# Selected crystals of space group R-3 that contain gold and their calculated net spin moment per atom, volume per atom and formation energy

Listed below are 8 crystals of space group R-3 that contain gold together with their net spin moment per atom, volume per atom and formation energy. These quantities were computed with PBE+U, and the calculations were run in VASP. The mean atomic mass follows from the formula of each compound and is included for reference, not as a calculated result.

```
crystal	net moment per atom (μB)	volume per atom (Å³)	formation energy (eV/atom)	mean atomic mass (u)
Gd6AuPd7	3.110	21.9	-0.84	134.67
BaEu2Au2	2.929	34.4	-0.64	167.04
SrEu2Au2	2.927	32.8	-0.67	157.10
Gd3Au5Ru	2.374	21.7	-0.55	173.07
Gd3CoCu3Au2	2.319	19.8	-0.30	123.92
Gd3CoAu5	2.271	21.6	-0.60	168.39
NiAuF3	0.400	14.1	-1.55	62.53
V4Cu3AuO12	0.026	10.1	-1.68	39.17
```

As a rule, though with some deviations, the crystals whose net spin moment per atom is larger are also those whose volume per atom is larger. One deviation concerns Gd6AuPd7 and BaEu2Au2. The net spin moment per atom is larger for Gd6AuPd7, at 3.110 μB against 2.929 μB, but the volume per atom of Gd6AuPd7, 21.9 Å³, is smaller than that of BaEu2Au2, 34.4 Å³.